For 17 crystals of space group C2/m, the minimum direct gap and mean nearest-neighbour distance were calculated with LDA using VASP, and the results are collected below. The listed mean atomic mass derives from composition alone, not from the calculations.

\begin{tabular}{lrrr}
\hline
crystal & mean atomic mass (u) & minimum direct gap (eV) & mean nearest-neighbour distance (Å) \\
\hline
Li2MnO3 & 19 & 1.50 & 1.91 \\
Si3SnO8 & 28 & 3.59 & 1.80 \\
Li3Zn2SbO6 & 31 & 2.90 & 2.04 \\
HfSi3O8 & 33 & 3.34 & 1.80 \\
Sc2Al2InN5 & 33 & 1.50 & 2.10 \\
Li2TaVO6 & 34 & 1.63 & 1.90 \\
ScGaN2 & 36 & 1.32 & 2.12 \\
LaMg2TaO6 & 46 & 3.19 & 1.99 \\
Li2TaSbN4 & 47 & 0.90 & 2.12 \\
Y6ScGaN8 & 48 & 0.50 & 2.32 \\
AlGa2Ag3O6 & 49 & 1.30 & 1.96 \\
La2YAlO6 & 49 & 4.25 & 2.03 \\
Li3Hg2SbO6 & 53 & 0.97 & 2.08 \\
La2AlGaS6 & 57 & 0.61 & 2.46 \\
ZrHf3O8 & 63 & 3.70 & 2.06 \\
Sb2S3 & 68 & 0.63 & 2.51 \\
Pb4Te2SeS & 149 & 0.32 & 3.02 \\
\hline
\end{tabular}

Across the table, a larger mean nearest-neighbour distance generally occurs with a smaller minimum direct gap. Exceptions exist. One is ZrHf3O8, whose mean nearest-neighbour distance of 2.06 Å is larger than the 1.91 Å of Li2MnO3, while its minimum direct gap of 3.70 eV is larger than the 1.50 eV of Li2MnO3. The same kind of exception is seen for La2YAlO6 relative to Li2TaVO6. The mean nearest-neighbour distance of La2YAlO6 is larger at 2.03 Å versus 1.90 Å, yet its minimum direct gap of 4.25 eV is larger than the 1.63 eV found for Li2TaVO6. The largest minimum direct gap in the table belongs to La2YAlO6 (4.25 eV), the smallest minimum direct gap to Pb4Te2SeS (0.32 eV). Averaged over the 10 crystals that contain oxygen, the minimum direct gap is 2.64 eV, against 0.83 eV for the rest. LaMg2TaO6 and AlGa2Ag3O6 have nearly the same mean nearest-neighbour distance, 1.99 Å and 1.96 Å, but their minimum direct gap differs clearly, 3.19 eV against 1.30 eV.